Runs with PET-OMat-S in UPET give the minimum optical phonon frequency, longitudinal speed of sound and shear modulus of 10 crystals that contain molybdenum shown below.

```
crystal     structure  min. optical phonon at Γ (cm⁻¹)  longitudinal speed of sound (km/s)  shear modulus (GPa)
BeMoO4          F-43m                               58                               7.054                 28.6
Ti3Cu2Mo       P4/mmm                               90                               5.215                 38.4
NbPtIrMo5        Pmm2                               82                               5.235                 75.1
MoSe2O9          Cmmm                             −239                               7.894                101.0
NiRu2Mo         P-6m2                              104                               5.937                103.9
TiCo2MoSi2     Pmc2_1                              151                               7.234                114.7
Co4Ru2WMo        Amm2                              112                               5.998                131.7
Ta2MoC3         P-3m1                               84                               6.583                169.2
NbMoN2           Pmm2                              189                               8.295                182.1
Zr2MnMoB8        Pmmm                              139                               8.945                189.9
```

A higher minimum optical phonon frequency mostly goes with a higher shear modulus. Compare Ti3Cu2Mo with MoSe2O9: the minimum optical phonon frequency of Ti3Cu2Mo is higher at 90 cm⁻¹ (against −239 cm⁻¹), but its shear modulus of 38.4 GPa is lower than the 101.0 GPa of MoSe2O9. The minimum optical phonon frequency ranges from −239 cm⁻¹ for MoSe2O9 to 189 cm⁻¹ for NbMoN2. Negative entries in the table mark imaginary frequencies. They show that this form of the structure is not stable.